# Crystals of space group Fddd: band gap and mean nearest-neighbour distance from calculation

For 9 crystals of space group Fddd, the band gap and mean nearest-neighbour distance were computed with PBE in SIESTA, and the results appear in the table. The average atomic mass came from the formula alone, not from the calculations.

| crystal | band gap (eV) | mean nearest-neighbour distance (Å) | mean atomic mass (u) |
|---|---|---|---|
| Cs2NaTaS4 | 2.8 | 2.68 | 74.8 |
| TaSi2 | 0.0 | 2.55 | 79.0 |
| TiSi2 | 0.0 | 2.55 | 34.7 |
| InOF | 1.2 | 2.18 | 49.9 |
| LiAuO | 0.6 | 2.05 | 73.3 |
| SnO2 | 1.7 | 1.97 | 50.2 |
| Na2SeO4 | 2.8 | 1.91 | 27.0 |
| GeO2 | 2.8 | 1.76 | 34.9 |
| Na2SO4 | 4.9 | 1.76 | 20.3 |

Broadly, the crystals with the larger mean nearest-neighbour distances were also those with the higher mean atomic masses. One exception was TiSi2 compared with SnO2. Its mean nearest-neighbour distance was larger, at 2.55 Å versus 1.97 Å, but its mean atomic mass, at 34.7 u, was lower than the 50.2 u of SnO2.